## Comparing maximum shift of a host atom and gap between filled and empty levels in point defects in crystals that contain molybdenum

Using the unnamed code with rVV10, the maximum shift of a host atom and gap between filled and empty levels were calculated for 6 point defects in crystals that contain molybdenum. The table below shows what came out.

| crystal | crystal structure | defect | max. shift of a host atom (Å) | gap between filled and empty levels (eV) |
|---|---|---|---|---|
| WMoTe2Se2 | P3m1 | Mo-on-W antisite (site 1 of 2), cell of 36 atoms | 0.008 | 0.49 |
| Mo2TeSeS2 | P3m1 | S-on-Se antisite, cell of 24 atoms | 0.027 | 0.25 |
| W2Mo2Se3S5 | P3m1 | Mo-on-W antisite (next to 3 S and 3 Se), cell of 48 atoms | 0.008 | 0.21 |
| Mo4Te5Se3 | Cm | Se vacancy (site 2 of 3), cell of 23 atoms | 0.093 | 0.16 |
| Mo2TeS3 | P3m1 | S vacancy (site 2 of 3), cell of 23 atoms | 0.084 | 0.00 |
| MoS2 | P6_3/mmc | Li interstitial, cell of 25 atoms | 0.955 | 0.00 |

Comparing any two crystals in the table, the one with the larger maximum shift of a host atom will usually have the smaller gap between filled and empty levels. This is a general pattern rather than a rule without exceptions. The S-on-Se antisite in Mo2TeSeS2 does not follow this pattern. Its maximum shift of a host atom of 0.027 Å is larger than the 0.008 Å of the Mo-on-W antisite in W2Mo2Se3S5, yet its gap between filled and empty levels, 0.25 eV, is larger than that of the Mo-on-W antisite in W2Mo2Se3S5 (0.21 eV).